# A look at defect formation energy and gap between filled and empty levels in point defects in crystals that contain selenium

For 16 point defects in crystals that contain selenium, we calculated the defect formation energy and gap between filled and empty levels. The calculations used PBEsol and were carried out in GPAW.

\begin{tabular}{lrrrr}
\hline
crystal & crystal structure & defect & defect formation energy (eV) & gap between filled and empty levels (eV) \\
\hline
Cd2HgSe3 & P3m1 & Cd-on-Hg antisite, cell of 24 atoms & -0.66 & 0.037 \\
Ge3TeSeS & P3m1 & S-on-Te antisite, cell of 24 atoms & -0.34 & 0.098 \\
ZnSe & I-4m2 & O interstitial, +1.2\% biaxial strain in the (001) plane, cell of 33 atoms & 0.13 & 1.182 \\
Cd2TeSe & P-4m2 & Se interstitial, +2\% biaxial strain in the (001) plane, cell of 33 atoms & 0.78 & 0.570 \\
Ti3SnSe8 & – & Se vacancy (next to 3 Ti), sheet, cell of 35 atoms & 0.97 & 0.000 \\
Cd3SeS2 & P3m1 & S interstitial, cell of 37 atoms & 1.33 & 0.459 \\
Zn2HgTe2Se & P3m1 & Zn vacancy (next to 3 Se and 1 Te), cell of 23 atoms & 1.85 & 0.000 \\
LiAgSe & P2\_1 & Ag-on-Li antisite (4-fold site), cell of 24 atoms & 1.85 & 0.149 \\
Sn3Se4S2 & – & Se-on-Sn antisite (next to 4 S and 2 Se), sheet, cell of 27 atoms & 1.86 & 0.956 \\
Cd5HgTeSe5 & P3m1 & Cd vacancy (site 1 of 5), cell of 35 atoms & 2.18 & 0.000 \\
InCuSeS & Pmm2 & In vacancy, cell of 31 atoms & 2.58 & 0.000 \\
ZnCdTeSe & P3m1 & Cd vacancy, cell of 35 atoms & 2.69 & 0.000 \\
Cd3TeSe2 & P3m1 & Cd vacancy (site 4 of 6), cell of 35 atoms & 2.73 & 0.000 \\
Al5Ga3Te4Se4 & – & Se vacancy (site 2 of 3), sheet, cell of 31 atoms & 3.30 & 0.835 \\
Mg8SeS7 & P3m1 & S vacancy (site 6 of 7), cell of 47 atoms & 4.22 & 1.935 \\
NbSe2 & – & Nb-on-Se antisite, sheet, cell of 36 atoms & 5.47 & 0.000 \\
\hline
\end{tabular}

The defect formation energy barely separates the Zn vacancy in Zn2HgTe2Se (1.85 eV) from the Se-on-Sn antisite in Sn3Se4S2 (1.86 eV). The gap between filled and empty levels does, at 0.000 eV and 0.956 eV. In this table, the defect formation energy and the gap between filled and empty levels show no clear relation.

No defect here is charged. Atoms added or removed are exchanged with the pure elements.